For 9 crystals that contain gallium, the static permittivity and minimum direct gap were calculated with r2SCAN in the unnamed plane-wave code and are given in the table.

```
crystal	structure	static relative permittivity	minimum direct gap (eV)
ScZnGaO4	R3m	14.5	2.938
ZnAlGaO4	R3m	13.2	2.525
Ga2AsP	Cm	12.4	1.603
Ga4AsP3	R3m	11.8	1.670
GaP	wurtzite	11.1	1.740
Sc2AlGaN4	I-4	11.1	3.327
InGaZnO4	R3m	10.6	1.766
GaN	wurtzite	9.9	2.351
Li3AlGa2O6	Cm	8.8	1.768
```

Sorting by the static permittivity gives no clear order in the minimum direct gap. The minimum direct gap ranges from 1.603 eV for Ga2AsP to 3.327 eV for Sc2AlGaN4.